### Minimum direct gap and lattice parameter a of crystals with the rutile structure

Here we have calculated the minimum direct gap and lattice parameter a for 6 crystals with the rutile structure, using OFR2 as the method and VASP as the program, and collected the results in a table.

| crystal | minimum direct gap (eV) | a (Å) |
|---|---|---|
| Li2O | 3.64 | 4.2843 |
| GeO2 | 1.65 | 4.4236 |
| Na2O | 1.11 | 5.1633 |
| SnO2 | 1.04 | 4.7676 |
| K2O | 0.65 | 6.0175 |
| Rb2O | 0.32 | 6.3934 |

Reading down the column, we find that the lattice parameter a is largest for Rb2O, at 6.3934 Å, and smallest for Li2O, at 4.2843 Å. As a rule of thumb for this table, a larger minimum direct gap mostly comes with a smaller lattice parameter a, even if not every pair of crystals follows it. The comparison of Na2O with SnO2 goes against the trend. Although Na2O has the larger minimum direct gap of the two, 1.11 eV rather than 1.04 eV, its lattice parameter a is larger: 5.1633 Å against 4.7676 Å.